### Computed elastic constant C11 and formation energy for crystals that contain nitrogen

Listed here are 9 crystals that contain nitrogen together with their elastic constant C11 and formation energy. All values were obtained from r2SCAN calculations carried out in the unnamed plane-wave code.

| crystal | C11 (GPa) | formation energy (eV/atom) |
|---|---|---|
| Mn2FeC6N6 (P-31m) | 97.1 | -0.0430 |
| In6AsN5 (P31m) | 187.1 | -0.0647 |
| Hf3Si3N8 (P-6) | 238.2 | -1.3217 |
| Y2ScGaN4 (R-3m) | 333.6 | -1.4896 |
| MgZr2N3Cl (P4/mmm) | 391.6 | -1.6510 |
| ScGaN2 (P4/mmm) | 446.7 | -1.0911 |
| Sc3ZrN4 (Pm-3m) | 471.4 | -2.1820 |
| Ti4CN3 (P4/mmm) | 555.6 | -1.7441 |
| TaNbN2 (P-6m2) | 642.7 | -1.3370 |

The highest formation energy belongs to Mn2FeC6N6 (-0.0430 eV/atom), the lowest to Sc3ZrN4 (-2.1820 eV/atom). Across the table, the formation energy is usually lower where the elastic constant C11 is higher. Against this tendency, the formation energy of ScGaN2 is higher than that of Y2ScGaN4, -1.0911 eV/atom as opposed to -1.4896 eV/atom, even though ScGaN2 has the higher elastic constant C11 of the two (446.7 GPa as opposed to 333.6 GPa).